### Density and mean nearest-neighbour distance for a set of crystals of space group C2

For 9 crystals of space group C2, density and mean nearest-neighbour distance were calculated with SevenNet at the SevenNet-l3i5 level, and the results are collected below. The column of mean atomic masses follows from each formula and needs no calculation.

| crystal | density (g/cm³) | mean atomic mass (u) | mean nearest-neighbour distance (Å) |
|---|---|---|---|
| Si2CO6 | 2.814 | 18.24 | 1.491 |
| TiSi3O8 | 2.027 | 21.68 | 1.643 |
| TiSiO4 | 2.025 | 23.32 | 1.706 |
| YSc4AlN6 | 4.494 | 31.65 | 2.198 |
| Mg10GaTl | 3.186 | 43.10 | 3.110 |
| TaNbAg2O6 | 5.747 | 58.56 | 2.009 |
| SiGe4Sn | 5.319 | 72.89 | 2.487 |
| Nb4As3P | 7.457 | 78.42 | 2.605 |
| Zr3Hf3O2 | 9.740 | 105.14 | 2.255 |

In general, the mean atomic mass is higher where the mean nearest-neighbour distance is larger, with some exceptions. For Mg10GaTl and Zr3Hf3O2, things go the other way: Mg10GaTl leads in mean nearest-neighbour distance with 3.110 Å against 2.255 Å, but its mean atomic mass is lower, at 43.10 u compared with 105.14 u. For mean nearest-neighbour distance, the range runs from 1.491 Å for Si2CO6 up to 3.110 Å for Mg10GaTl.